# Computed density, mean nearest-neighbour distance and formation energy for a set of crystals of three elements

Below are 8 crystals of three elements. For each one, SIESTA 5.4.2 calculations at the optB88-vdW level give the density, mean nearest-neighbour distance and formation energy shown.

<table>
<tr><th>crystal</th><th>structure</th><th>density (g/cm³)</th><th>mean nearest-neighbour distance (Å)</th><th>formation energy (eV/atom)</th></tr>
<tr><td>MgCdO2</td><td>Pmmn</td><td>6.0</td><td>2.17</td><td>−2.2644</td></tr>
<tr><td>Ti2NbN3</td><td>Immm</td><td>6.3</td><td>2.13</td><td>−1.9256</td></tr>
<tr><td>AlInO3</td><td>R32</td><td>5.7</td><td>2.00</td><td>−2.5851</td></tr>
<tr><td>In4AsP3</td><td>Amm2</td><td>4.7</td><td>2.61</td><td>−0.2211</td></tr>
<tr><td>NaZnGe</td><td>P4/nmm</td><td>4.4</td><td>2.76</td><td>−0.1757</td></tr>
<tr><td>Sn3Te2Se4</td><td>P3m1</td><td>5.8</td><td>2.86</td><td>−0.2594</td></tr>
<tr><td>WMo3S8</td><td>P-6m2</td><td>5.5</td><td>2.43</td><td>−1.2012</td></tr>
<tr><td>B7Sb3P4</td><td>R3m</td><td>4.5</td><td>2.06</td><td>0.0461</td></tr>
</table>

- The density ranges from 4.4 g/cm³ for NaZnGe up to 6.3 g/cm³ for Ti2NbN3.
- As the formation energy rises, the density tends to fall.
- Compare Ti2NbN3 and AlInO3: the formation energy is −1.9256 eV/atom for Ti2NbN3 and −2.5851 eV/atom for AlInO3, while the density is 6.3 g/cm³ and 5.7 g/cm³. So Ti2NbN3 has the higher formation energy but a higher density.